For 14 films that contain sulfur, the surface energy and mean nearest-neighbour distance were calculated with MACE-MPA-0, using MACE, and are collected in the table below.

```
crystal         crystal structure    film  surface energy (J/m²)  mean nearest-neighbour distance (Å)
Al2S3(0001)                  R-3c   5.4 Å                  0.456                                 2.24
Zr2HfS6(11-20)              P-3m1   7.0 Å                  0.359                                 2.48
GaCuS2(11-20)                P3m1   3.8 Å                  0.229                                 2.23
HfTiS4(010)                    Pc  18.6 Å                  0.884                                 2.42
ScCuS2(11-20)                P3m1   9.3 Å                  0.614                                 2.33
LaBiS3(11-20)                P3m1   9.2 Å                  0.253                                 2.68
TaReTe2S2(110)               Imm2  15.3 Å                  0.386                                 2.50
Na2S(111)            antifluorite   3.8 Å                  0.319                                 2.84
Pb5SeS4(100)                 C2/m   6.2 Å                  0.370                                 2.77
In2CuAgS4(100)                I-4  14.0 Å                  0.720                                 2.37
ZnCd2S3(11-20)               P3m1   6.1 Å                  0.361                                 2.42
In2CS(11-20)                 P3m1   5.7 Å                  0.600                                 2.25
Li2SO4(100)                P2_1/c   8.1 Å                  0.295                                 1.62
Cd2SeS(11-20)                 R3m   8.6 Å                  0.265                                 2.56
```

Of the crystals in the table, Na2S(111) has the largest mean nearest-neighbour distance (2.84 Å) and Li2SO4(100) has the smallest mean nearest-neighbour distance (1.62 Å). Sorting the crystals by surface energy leaves the mean nearest-neighbour distance without any clear order, so the two appear unrelated in this set.